**Worked example: electron affinity, band gap and ionisation energy of films with (100) faces**

The table below lists the electron affinity, band gap and ionisation energy of 18 films with (100) faces, all calculated with HSE06@PBE in GPAW 26.7.0. The crystal structures used here had been relaxed beforehand with PBE.

| crystal | crystal structure | film | electron affinity (eV) | band gap (eV) | ionisation energy (eV) |
|---|---|---|---|---|---|
| YAl3N4(100) | C2/m | 9.9 Å | 2.3 | 2.32 | 4.64 |
| Mg3Zn2Sn3O8(100) | – | 8 Å, Sn at the surface | 2.9 | 2.08 | 4.95 |
| AlGa2Sb2As(100) | Imm2 | 8.6 Å | 4.0 | 1.04 | 4.99 |
| In3AsP2(100) | I-4m2 | 6.4 Å | 4.3 | 1.18 | 5.45 |
| AlGa2As3(100) | Imm2 | 8.1 Å | 3.7 | 1.76 | 5.48 |
| Al2GaP2N(100) | I-4m2 | 7.3 Å | 3.8 | 1.66 | 5.50 |
| Al2InAs2P(100) | Imm2 | 4.1 Å | 3.4 | 2.58 | 5.97 |
| PbSbBrO2(100) | I4mm | 3.9 Å | 2.9 | 3.52 | 6.44 |
| Li3PS4(100) | I-42m | 14.0 Å | 3.4 | 3.12 | 6.52 |
| GaAlN2(100) | Pmn2_1 | 7.9 Å | 3.2 | 3.37 | 6.61 |
| Li3AgBrCl3(100) | I4mm | 12.9 Å | 2.8 | 4.07 | 6.91 |
| HfO2(100) | P4_2/nmc | 19.7 Å | 1.5 | 5.49 | 6.98 |
| Ta2O5(100) | Pmmn | 9.7 Å | 3.2 | 4.17 | 7.36 |
| Si2CN4(100) | Aea2 | 8.3 Å | 2.4 | 5.03 | 7.39 |
| HfSiO4(100) | I-4m2 | 3.7 Å | 3.1 | 5.51 | 8.64 |
| SiGeO4(100) | Cmmm | 9.2 Å | 5.0 | 4.22 | 9.21 |
| SnO2(100) | Pbcn | 7.2 Å | 6.6 | 2.69 | 9.31 |
| MgZnF4(100) | – | 13 Å, F at the surface | 4.3 | 6.59 | 10.86 |

On the whole, a higher ionisation energy goes with a larger band gap in this table. Not every pair follows this. Although SnO2(100) has a higher ionisation energy than HfO2(100) (9.31 eV against 6.98 eV), its band gap is smaller (2.69 eV against 5.49 eV). The largest band gap in the table is that of MgZnF4(100), at 6.59 eV. At the other end stands AlGa2Sb2As(100), with 1.04 eV. Averaged over the 4 crystals that contain arsenic, the band gap is 1.64 eV, against 3.85 eV for the remaining crystals.